## Calculated ionisation energy, electron affinity and minimum direct gap of films that contain titanium

The table lists the ionisation energy, electron affinity and minimum direct gap of 9 films that contain titanium, calculated with r2SCAN in VASP. All structures were first relaxed with PBE.

```
crystal      crystal structure                   film  ionisation energy (eV)  electron affinity (eV)  minimum direct gap (eV)
TiNiSi(110)       half-Heusler                  7.9 Å                    4.20                    3.98                      0.2
Ti2SO3(100)                  –  9 Å, S at the surface                    6.52                    6.21                      0.3
TiSnS4(110)               Imma                  5.1 Å                    6.30                    5.16                      1.1
MgTiN2(001)               Pnma                  7.1 Å                    4.53                    2.64                      2.0
TiSnO4(010)               Cmmm                 13.4 Å                    7.66                    5.46                      2.2
MgTiO3(001)               C2/m                 17.8 Å                    8.41                    5.89                      2.5
TiO2(010)                 Pbca                 13.9 Å                    8.13                    5.51                      2.6
TiSiO4(010)             Pmn2_1                  9.0 Å                    8.00                    4.70                      3.6
ZrTiO4(100)              I-4m2                  7.8 Å                    7.11                    3.79                      3.6
```

The ionisation energy tends to be higher where the minimum direct gap is larger. This does not hold for ZrTiO4(100) and MgTiO3(001). The minimum direct gap of ZrTiO4(100), 3.6 eV, exceeds the 2.5 eV of MgTiO3(001), but the ionisation energy of ZrTiO4(100) is lower: 7.11 eV against 8.41 eV. Of the crystals, 6 contain oxygen. Their mean minimum direct gap is 2.5 eV, against 1.1 eV for the others.